This table brings together 9 crystals that contain titanium and their density of states near the Fermi level, degree of spin polarisation near the Fermi level and maximum atomic spin moment. The numbers come from PBEsol calculations run in GPAW 26.7.0. We did not calculate the mean atomic mass. It is simply worked out from the chemical formula.

```
crystal,DOS within 0.2 eV of the Fermi level (states/eV per atom),mean atomic mass (u),degree of spin polarisation (%),max. spin moment of an atom (μB)
ZrTiCr2N4 (P2/m),0.3,37,64,2.13
Ti2FeSeO3 (Cm),0.3,40,89,2.67
La2TiFeO6 (R-3),0.3,48,100,3.49
TiCrB3 (Cmcm),0.5,26,42,1.04
Sr2TiMnTe6 (P-3m1),0.6,104,14,3.02
Ti3CrCN3 (Pm),0.6,31,27,0.21
TiMnGa2 (Cmmm),0.6,61,4,2.39
BaTi2Sb2S (P4/mmm),0.9,85,25,0.52
Ti2Ta (cubic Laves),1.8,92,6,0.40
```

If you sort the crystals by density of states near the Fermi level, the degree of spin polarisation near the Fermi level generally falls as you go, if not at every single step. Not every crystal fits, though. BaTi2Sb2S has a higher density of states near the Fermi level than TiMnGa2 (0.9 states/eV per atom against 0.6 states/eV per atom), yet a higher degree of spin polarisation near the Fermi level (25 % against 4 %).